## Calculated density of states near the Fermi level and Fermi velocity, crystals of the Cu3Au type

I computed density of states near the Fermi level and Fermi velocity for 10 crystals of the Cu3Au type with WC, using FLEUR. The results are in the table. Structural relaxation was done separately, with PBE. The mean atomic mass is not computed. I derived it from the formula.

```
crystal  DOS within 0.2 eV of the Fermi level (states/eV per atom)  mean Fermi velocity (×10⁵ m/s)  mean atomic mass (u)
NiPt3                                                          1.7                             2.9                   161
FePt3                                                          1.1                             3.0                   160
La3Sn                                                          1.4                             3.1                   134
TaRh3                                                          0.6                             5.1                   122
FePd3                                                          0.8                             2.8                    94
AlPd3                                                          0.8                             3.4                    87
Cu3Ge                                                          0.3                             9.6                    66
Ti3Sn                                                          1.4                             2.0                    66
Fe3Ni                                                          1.3                             2.7                    57
Al3Ag                                                          0.3                            12.9                    47
```

The density of states near the Fermi level and the Fermi velocity tend to move in opposite directions here. Compare La3Sn and FePd3. The density of states near the Fermi level of La3Sn is higher (1.4 states/eV per atom against 0.8 states/eV per atom), but its Fermi velocity, 3.1 ×10⁵ m/s, is higher than that of FePd3, 2.8 ×10⁵ m/s.